Point defects in crystals that contain molybdenum: calculated distance to the site's neighbours and change in volume per atom

Here we gather the calculated distance to the site's neighbours and change in volume per atom of 7 point defects in crystals that contain molybdenum. Every value was obtained with PBE+D3(BJ) using GPAW 26.7.0.

```
crystal,crystal structure,defect,mean distance to neighbours (Å),change in volume (%)
Nb2WMoS8,P3m1,16.7% Ta,2.4482,0.103
MoSnS4,P-6m2,"P-doped, cell of 24 atoms",2.4636,-1.641
Mo4TeSe5S2,P3m1,6.67% Cl,2.5016,-0.403
TaMoS4,P-6m2,25% Cl,2.5494,1.043
WMoTeSe3,P3m1,"In-doped, cell of 24 atoms",2.6826,3.414
WMoSe4,P-3m1,"In-doped, cell of 36 atoms",2.7325,2.057
Mo2TeSe2S,P3m1,25% Sb,2.9488,6.115
```

The two ends of the table in change in volume per atom are Mo2TeSe2S with 25% Sb, with 6.115 %, and P-doped MoSnS4, with -1.641 %, the former having the largest change in volume per atom and the latter the smallest change in volume per atom. A general trend links the two properties, in that a larger change in volume per atom usually comes with a larger distance to the site's neighbours. A counterexample is provided by Nb2WMoS8 with 16.7% Ta, whose change in volume per atom of 0.103 % is larger than the -1.641 % of P-doped MoSnS4, while its distance to the site's neighbours (2.4482 Å) is nevertheless smaller than the 2.4636 Å of P-doped MoSnS4. A mean change in volume per atom of 2.796 % is found for the 4 crystals that contain selenium, against -0.165 % for all the rest.